The following table gives the density and minimum direct gap for 15 crystals that contain caesium. The values are results of PBEsol calculations run in GPAW.

```
crystal                    density (g/cm³)  minimum direct gap (eV)
CsLaCdN2 (Cmc2_1)                     6.58                    0.963
CsPbF3 (cubic perovskite)             5.95                    2.514
CsLuS2 (P6_3/mmc)                     5.78                    2.686
CsAgO (I4/mmm)                        5.40                    1.426
Cs5RbF6 (P-3m1)                       4.65                    5.730
Cs4AgRhC4 (P-3m1)                     4.53                    0.956
Cs2SiTe4 (P-1)                        4.53                    1.222
CsBa2AsBr2 (P-6m2)                    4.46                    1.058
Cs2YAgBr6 (P4/mmm)                    4.42                    2.094
Cs3LiGe4 (Pnma)                       4.24                    1.095
Cs2PtCl6 (Fm-3m)                      4.24                    1.925
CsRbAgBiCl6 (F-43m)                   4.12                    2.632
CsLiSe2 (P6_3/mmc)                    4.04                    1.389
CsNa2As (Heusler)                     3.74                    0.580
CsMgCl3 (P6_3/mmc)                    3.18                    5.230
```

Knowledge of the density of a crystal in this table gives little indication of its minimum direct gap. Taken as a group, the 3 crystals that contain chlorine have a mean minimum direct gap of 3.262 eV, against 1.809 eV for the rest of the table. The crystals Cs5RbF6 and CsNa2As mark the two ends of the range in minimum direct gap, with 5.730 eV and 0.580 eV, respectively.